Computed densities of states near the Fermi level for a set of crystals of space group P3m1

Using GPAW with PBE+D3(BJ), I calculated the densities of states near the Fermi level of 15 crystals of space group P3m1, and these are the values. I list the mean atomic mass for reference. It comes from the formula, not from the calculations.

| crystal | mean atomic mass (u) | DOS within 0.2 eV of the Fermi level (states/eV per atom) |
|---|---|---|
| ScNbSe2S2 | 60.0 | 0.93 |
| TaBiTe2Se2 | 133.8 | 0.73 |
| NaGaSeS | 50.9 | 0.58 |
| ReWTe3Se | 138.6 | 0.55 |
| InAuAsBr | 116.7 | 0.50 |
| PtWTe2Se2 | 132.0 | 0.46 |
| NbMoSeS3 | 60.7 | 0.45 |
| TiMoTeSe3 | 84.7 | 0.31 |
| Hf2TaSeS5 | 86.4 | 0.28 |
| HfSnTe2S2 | 102.8 | 0.27 |
| TiSnTeSe3 | 88.5 | 0.19 |
| TiMo2Se3S3 | 63.7 | 0.16 |
| TiSnSe3S | 72.6 | 0.16 |
| HfSnTeSe3 | 110.3 | 0.13 |
| Ga2PN | 46.1 | 0.09 |

ScNbSe2S2 has the highest density of states near the Fermi level in the table (0.93 states/eV per atom), and Ga2PN has the lowest density of states near the Fermi level (0.09 states/eV per atom). There is no clear pattern connecting the density of states near the Fermi level with the mean atomic mass in these data. For ScNbSe2S2 the mean atomic mass is 60.0 u and the density of states near the Fermi level 0.93 states/eV per atom. For NbMoSeS3 the mean atomic mass is similar at 60.7 u, but the density of states near the Fermi level is clearly different at 0.45 states/eV per atom.